**Computed outward shift of the neighbours and maximum shift of a host atom for point defects in crystals that contain silicon**

The table below holds the outward shift of the neighbours and maximum shift of a host atom of 8 point defects in crystals that contain silicon, obtained from Tersoff calculations performed in LAMMPS 22 Jul 2025.

| crystal | crystal structure | defect | mean outward shift of neighbours (Å) | max. shift of a host atom (Å) |
|---|---|---|---|---|
| Si5Ge3 | Pm | Si vacancy (site 4 of 5), cell of 31 atoms | 0.2 | 0.2 |
| Si7Ge5 | Cm | Si vacancy (site 4 of 7), cell of 23 atoms | 0.1 | 0.2 |
| Si3Ge2 | C2/m | Ge vacancy (next to 3 Ge and 1 Si), cell of 29 atoms | 0.1 | 0.2 |
| Si9Ge | I-4 | Ge-on-Si antisite (site 2 of 3), cell of 40 atoms | 0.0 | 0.0 |
| SiGe | Cm | Ge vacancy (site 2 of 4), cell of 31 atoms | −0.1 | 0.6 |
| SiO2 | Pna2_1 | O vacancy (site 1 of 2), cell of 23 atoms | −0.3 | 0.6 |
| Si3C | P-4m2 | C-on-Si antisite (next to 2 C), +1.2% biaxial strain in the (001) plane, cell of 32 atoms | −0.4 | 0.4 |
| Si7Ge | R3 | Si vacancy (site 3 of 3), cell of 31 atoms | −0.4 | 1.1 |

Among these crystals, the maximum shift of a host atom of the Si vacancy in Si7Ge is largest, at 1.1 Å. That of the Ge-on-Si antisite in Si9Ge is smallest, at 0.0 Å. In most cases, the maximum shift of a host atom is smaller where the outward shift of the neighbours is larger. The trend does not hold for the Si vacancy in Si5Ge3 and the Ge-on-Si antisite in Si9Ge. Although the outward shift of the neighbours of the Si vacancy in Si5Ge3 is larger (0.2 Å versus 0.0 Å), its maximum shift of a host atom, 0.2 Å, is larger than that of the Ge-on-Si antisite in Si9Ge, 0.0 Å.